Results for antimony-doped crystals that contain silicon: distance to the site's neighbours and change in volume per atom

The table below lists the distance to the site's neighbours and change in volume per atom of 7 antimony-doped crystals that contain silicon. All values were calculated with LDA in the unnamed code.

| crystal | crystal structure | defect | mean distance to neighbours (Å) | change in volume (%) |
|---|---|---|---|---|
| SiGe2Sn | P3m1 | Sb-doped, +2% biaxial strain in the (0001) plane, cell of 36 atoms | 2.62 | 0.00 |
| SiGe9 | R3m | Sb-doped, cell of 40 atoms | 2.60 | 2.07 |
| SiGe2C | R3m | Sb-doped, cell of 28 atoms | 2.15 | 3.20 |
| RuSi | CsCl type | Sb-doped, cell of 32 atoms | 2.59 | 2.37 |
| WSiGe | Cmmm | Sb-doped, cell of 36 atoms | 2.74 | 1.93 |
| Si6SnC | P-42m | Sb-doped, cell of 32 atoms | 2.37 | 2.24 |
| Si4GeSn3 | P-43m | Sb-doped, cell of 32 atoms | 2.63 | 1.84 |

Among the crystals in the table, Sb-doped WSiGe has the largest distance to the site's neighbours, at 2.74 Å, and Sb-doped SiGe2C has the smallest distance to the site's neighbours, at 2.15 Å. In general, the change in volume per atom tends to be smaller where the distance to the site's neighbours is larger.

One deviation concerns Sb-doped WSiGe and Sb-doped SiGe2Sn. The distance to the site's neighbours is larger for Sb-doped WSiGe, at 2.74 Å against 2.62 Å, but the change in volume per atom of Sb-doped WSiGe, 1.93 %, is larger than that of Sb-doped SiGe2Sn, 0.00 %. With distances to the site's neighbours of 2.62 Å and 2.63 Å, Sb-doped SiGe2Sn and Sb-doped Si4GeSn3 are nearly alike in this respect. Their changes in volume per atom, however, are 0.00 % and 1.84 % respectively.